# Calculated maximum shift of a host atom, outward shift of the neighbours and defect formation energy for nitrogen vacancies in crystals that contain nitrogen

The table below holds calculated values of maximum shift of a host atom, outward shift of the neighbours and defect formation energy for 8 nitrogen vacancies in crystals that contain nitrogen. All of them come from PBE runs in VASP.

| crystal | crystal structure | defect | max. shift of a host atom (Å) | mean outward shift of neighbours (Å) | defect formation energy (eV) |
|---|---|---|---|---|---|
| Al5GaN6 | P31m | N vacancy (site 1 of 3), cell of 35 atoms | 0.0 | 0.0 | 5.9 |
| Al2Ga3P3N2 | R3m | N vacancy (1-fold site), cell of 29 atoms | 0.5 | -0.3 | 2.0 |
| ZrHfCN | R3m | N vacancy, cell of 27 atoms | 0.1 | 0.1 | 2.9 |
| ZnSnN2 | P-6m2 | N vacancy (next to 3 Sn and 2 Zn), cell of 31 atoms | 0.1 | 0.0 | -0.1 |
| YAlIn2N4 | P3m1 | N vacancy (next to 1 Al), +1.5% biaxial strain in the (0001) plane, cell of 31 atoms | 0.1 | 0.0 | 3.4 |
| Si2GeN4 | Pm | N vacancy (site 4 of 8), cell of 27 atoms | 0.2 | -0.1 | 4.3 |
| AlGaAsN | R3m | N vacancy, cell of 27 atoms | 1.7 | -0.2 | 0.5 |
| YSc2InN4 | P4mm | N vacancy (next to 1 In, 1 Sc and 4 Y), cell of 31 atoms | 0.1 | 0.0 | 2.8 |

Crystals with a larger maximum shift of a host atom mostly have a smaller outward shift of the neighbours. Compare the N vacancy in ZrHfCN with the N vacancy in Al5GaN6: the N vacancy in ZrHfCN has the larger maximum shift of a host atom (0.1 Å versus 0.0 Å) but the larger outward shift of the neighbours (0.1 Å versus 0.0 Å).

Crystals that contain gallium (3 of them) reach a mean outward shift of the neighbours of -0.2 Å, against 0.0 Å for the rest. The outward shift of the neighbours ranges from -0.3 Å for the N vacancy in Al2Ga3P3N2 to 0.1 Å for the N vacancy in ZrHfCN. The defects are neutral, and their energies refer to atoms exchanged with the pure elements.